The table below lists the density, volume per atom and band gap of 8 crystals of space group P3m1 that contain sulfur. All values were calculated with PBE in the unnamed code.

| crystal | density (g/cm³) | volume per atom (Å³) | band gap (eV) |
|---|---|---|---|
| Cd4Se3S | 5.181 | 28.79 | 0.6 |
| MgCd2S3 | 3.818 | 25.03 | 1.5 |
| AlTlS3 | 4.511 | 24.12 | 0.4 |
| MgZn3Se3S | 4.325 | 23.49 | 1.5 |
| Zn4SeS3 | 4.316 | 21.00 | 1.5 |
| Zn9BeCd2S12 | 4.072 | 20.51 | 1.9 |
| Cd3SO2 | 5.667 | 19.60 | 0.0 |
| Zn4SO3 | 5.032 | 14.09 | 0.0 |

When the crystals were compared, those with a larger band gap mostly had a lower density. This did not hold for Cd4Se3S and AlTlS3. The band gap of Cd4Se3S was larger, 0.6 eV against 0.4 eV, yet its density was higher, 5.181 g/cm³ against 4.511 g/cm³.